## Distance to the site's neighbours and maximum gap near the Fermi level for a set of point defects in crystals that contain indium

Below are distance to the site's neighbours and maximum gap near the Fermi level of 9 point defects in crystals that contain indium, calculated with PBEsol using GPAW.

| crystal | crystal structure | defect | mean distance to neighbours (Å) | max. gap near the Fermi level (eV) |
|---|---|---|---|---|
| NaInSe2 | R-3m | S-doped, cell of 28 atoms | 2.81 | 1.1 |
| InS | – | Te-doped, sheet, cell of 36 atoms | 2.79 | 1.9 |
| AlInAsP | P3m1 | Pb-doped, cell of 36 atoms | 2.74 | 0.3 |
| GaIn3Se4 | – | 16.7% Sn, sheet | 2.74 | 1.1 |
| AlGaIn2S6 | R3 | Sn-doped, cell of 30 atoms | 2.69 | 0.6 |
| AlInAs2 | P-4m2 | 25% Cd, +2.4% biaxial strain in the (001) plane | 2.61 | 0.5 |
| Ga2InSe3 | – | 16.7% Ge, sheet | 2.52 | 1.5 |
| In3AsP2 | P3m1 | 8.33% Zn | 2.41 | 0.3 |
| MgIn4CdO8 | F-43m | 12.5% H | 2.25 | 2.4 |

S-doped NaInSe2 and MgIn4CdO8 with 12.5% H mark the two ends of the range in distance to the site's neighbours, with 2.81 Å and 2.25 Å. In this table, distance to the site's neighbours and maximum gap near the Fermi level show no clear relation.